Here we list 9 iridium-doped crystals together with their density of states near the Fermi level, distance to the site's neighbours and change in volume per atom. The values are results of r2SCAN calculations that we run in VASP 6.6.1.

| crystal | crystal structure | defect | DOS within 0.4 eV of the Fermi level (states/eV per atom) | mean distance to neighbours (Å) | change in volume (%) |
|---|---|---|---|---|---|
| Ag3Pt | Cu3Au type | Ir-doped, cell of 32 atoms | 0.39 | 2.8549 | -0.185 |
| Ti | hcp | Ir-doped, cell of 36 atoms | 1.18 | 2.8615 | -0.952 |
| RuSn2 | I4/mcm | Ir-doped, cell of 24 atoms | 0.57 | 2.8227 | 0.144 |
| AuSn | NiAs type | Ir-doped, cell of 32 atoms | 0.39 | 2.7502 | -1.694 |
| Al2Pt | antifluorite | Ir-doped, cell of 24 atoms | 0.39 | 2.5259 | -0.269 |
| LaRu4P12 | Im-3 | Ir-doped, cell of 34 atoms | 0.18 | 2.3840 | 0.126 |
| PtSb2 | Pa-3 | Ir-doped, cell of 24 atoms | 0.20 | 2.6548 | -0.372 |
| Al2NiAgRu | I4mm | Ir-doped, cell of 25 atoms | 0.39 | 2.6759 | 0.209 |
| TaC | rock salt | Ir-doped, cell of 32 atoms | 0.33 | 2.2336 | -0.196 |

Ir-doped Ti shows the highest density of states near the Fermi level in the table, at 1.18 states/eV per atom, while Ir-doped LaRu4P12 has the lowest, at 0.18 states/eV per atom. As a rule, where the distance to the site's neighbours is larger, the density of states near the Fermi level is higher too.

The tendency does not hold for Ir-doped Ag3Pt and Ir-doped RuSn2. With 2.8549 Å against 2.8227 Å, Ir-doped Ag3Pt has the larger distance to the site's neighbours, yet its density of states near the Fermi level (0.39 states/eV per atom) is lower than that of Ir-doped RuSn2 (0.57 states/eV per atom). Compare Ir-doped Ag3Pt and Ir-doped Ti: almost equal in distance to the site's neighbours (2.8549 Å, 2.8615 Å), they part clearly in density of states near the Fermi level (0.39 states/eV per atom, 1.18 states/eV per atom).